Formation energy and mean nearest-neighbour distance were calculated for 12 crystals that contain lead with MACE-MPA-0 in MACE and are collected below. The mean atomic mass column comes from the formula, not from the calculations.

```
crystal	structure	formation energy (eV/atom)	mean atomic mass (u)	mean nearest-neighbour distance (Å)
SnPb	P4/mmm	0.143	163	3.17
Cd3Pb	Cu3Au type	0.051	136	3.31
Pb5Te4S	R3m	-0.280	158	3.02
SnPb4S5	Immm	-0.513	111	2.97
MgCuPb2O4	P4/mmm	-1.075	71	2.07
SrCu4PbO4	I-4m2	-1.122	61	1.98
ZrPbBi2O6	R32	-1.696	81	2.17
ZrSnPb2O6	Pmm2	-2.053	72	2.15
Ba2PbO4	I4/mmm	-2.117	78	2.30
Hf2TiSnPb4O12	Imm2	-2.360	77	2.10
ZrHfPb2O6	Pmm2	-2.653	78	2.15
SrTi2PbO6	Pmm2	-2.886	49	2.00
```

The largest mean nearest-neighbour distance belongs to Cd3Pb (3.31 Å) and the smallest to SrCu4PbO4 (1.98 Å). Where the mean atomic mass is higher, the mean nearest-neighbour distance is mostly larger too. SnPb vs Cd3Pb: the mean atomic mass of SnPb is higher (163 u vs 136 u), its mean nearest-neighbour distance smaller (3.17 Å vs 3.31 Å). Contrary to the trend.